Each row gives one of 15 films with (11-20) faces that contain antimony. The columns hold the electron affinity, ionisation energy, mean nearest-neighbour distance and minimum direct gap, as calculated with PBE in VASP 6.6.1.

```json
[
  {"crystal": "SrCd2Sb2(11-20)", "crystal structure": "P-3m1", "film": "7.2 Å", "electron affinity (eV)": 3.650, "ionisation energy (eV)": 4.02, "mean nearest-neighbour distance (Å)": 2.97, "minimum direct gap (eV)": 0.368},
  {"crystal": "Li2TaSbO6(11-20)", "crystal structure": "R-3", "film": "10.4 Å", "electron affinity (eV)": 4.872, "ionisation energy (eV)": 7.10, "mean nearest-neighbour distance (Å)": 1.94, "minimum direct gap (eV)": 2.231},
  {"crystal": "In2SbP(11-20)", "crystal structure": "R3m", "film": "4.4 Å", "electron affinity (eV)": 3.626, "ionisation energy (eV)": 5.08, "mean nearest-neighbour distance (Å)": 2.60, "minimum direct gap (eV)": 1.629},
  {"crystal": "Al3GaSb4(11-20)", "crystal structure": "R3m", "film": "8.8 Å", "electron affinity (eV)": 4.028, "ionisation energy (eV)": 4.78, "mean nearest-neighbour distance (Å)": 2.68, "minimum direct gap (eV)": 1.171},
  {"crystal": "Al4SbAs2P(11-20)", "crystal structure": "P3m1", "film": "4.1 Å", "electron affinity (eV)": 3.723, "ionisation energy (eV)": 5.56, "mean nearest-neighbour distance (Å)": 2.41, "minimum direct gap (eV)": 1.968},
  {"crystal": "Ga2SbP(11-20)", "crystal structure": "R3m", "film": "4.1 Å", "electron affinity (eV)": 3.751, "ionisation energy (eV)": 5.19, "mean nearest-neighbour distance (Å)": 2.41, "minimum direct gap (eV)": 1.610},
  {"crystal": "Al2SbP(11-20)", "crystal structure": "R3m", "film": "16.6 Å", "electron affinity (eV)": 4.231, "ionisation energy (eV)": 4.73, "mean nearest-neighbour distance (Å)": 2.45, "minimum direct gap (eV)": 0.957},
  {"crystal": "PbSb2O6(11-20)", "crystal structure": "P-31m", "film": "10.8 Å", "electron affinity (eV)": 4.908, "ionisation energy (eV)": 7.21, "mean nearest-neighbour distance (Å)": 2.03, "minimum direct gap (eV)": 2.300},
  {"crystal": "GaInSbP(11-20)", "crystal structure": "P3m1", "film": "6.4 Å", "electron affinity (eV)": 4.556, "ionisation energy (eV)": 4.89, "mean nearest-neighbour distance (Å)": 2.52, "minimum direct gap (eV)": 0.701},
  {"crystal": "PbSbAsO6(11-20)", "crystal structure": "P312", "film": "5.2 Å", "electron affinity (eV)": 3.996, "ionisation energy (eV)": 6.71, "mean nearest-neighbour distance (Å)": 1.88, "minimum direct gap (eV)": 2.856},
  {"crystal": "Ga3Sb2As(11-20)", "crystal structure": "P3m1", "film": "4.3 Å", "electron affinity (eV)": 3.869, "ionisation energy (eV)": 4.95, "mean nearest-neighbour distance (Å)": 2.54, "minimum direct gap (eV)": 1.380},
  {"crystal": "Al2GaIn2Sb5(11-20)", "crystal structure": "R3m", "film": "4.5 Å", "electron affinity (eV)": 3.780, "ionisation energy (eV)": 4.95, "mean nearest-neighbour distance (Å)": 2.70, "minimum direct gap (eV)": 1.340},
  {"crystal": "Zr2Rh2BiSb(11-20)", "crystal structure": "R3m", "film": "4.5 Å", "electron affinity (eV)": 3.739, "ionisation energy (eV)": 4.05, "mean nearest-neighbour distance (Å)": 2.57, "minimum direct gap (eV)": 0.420},
  {"crystal": "BaCd2Sb2(11-20)", "crystal structure": "P-3m1", "film": "7.3 Å", "electron affinity (eV)": 3.313, "ionisation energy (eV)": 3.76, "mean nearest-neighbour distance (Å)": 3.00, "minimum direct gap (eV)": 0.443},
  {"crystal": "Al2Ga3Sb5(11-20)", "crystal structure": "R3m", "film": "4.4 Å", "electron affinity (eV)": 3.826, "ionisation energy (eV)": 4.94, "mean nearest-neighbour distance (Å)": 2.65, "minimum direct gap (eV)": 1.331}
]
```

Sorting by ionisation energy roughly sorts by mean nearest-neighbour distance in the opposite direction. The match is not exact. Compare Al2GaIn2Sb5(11-20) with Al2SbP(11-20). The ionisation energy of Al2GaIn2Sb5(11-20) is higher, at 4.95 eV versus 4.73 eV. Its mean nearest-neighbour distance, at 2.70 Å versus 2.45 Å, is larger all the same.